### Computed volume per atom and density for crystals that contain osmium

For 10 crystals that contain osmium I calculated volume per atom and density with PBE. The runs were done in VASP 6.6.1, and the results are in the table.

```
crystal	structure	volume per atom (Å³)	density (g/cm³)
OsC2	P6_3/mmc	14.7	8.1
CsOs	CsCl type	26.4	10.2
AlOs2As2	I4/mmm	17.1	10.8
AlGaOs	I4mm	14.2	11.2
Ni3Os	Cu3Au type	11.8	12.9
OsH3	Cu3Au type	5.8	13.7
LiOs2	P6/mmm	14.4	14.9
Os2W	P4_2/mmc	17.5	17.9
Os3Ge	Cu3Au type	14.6	18.3
TlOs2	P6_3/mmc	17.2	18.8
```

Volume per atom and density show no clear relation in this table. Density is the mean atomic mass divided by the volume per atom. With mass in u and volume in Å³, multiply by 1.6605 to get g/cm³. The density of TlOs2 is the highest in the set (18.8 g/cm³), and that of OsC2 is the lowest (8.1 g/cm³).

The densities here are from PBE, which usually gives slightly too large volumes and therefore slightly too low densities.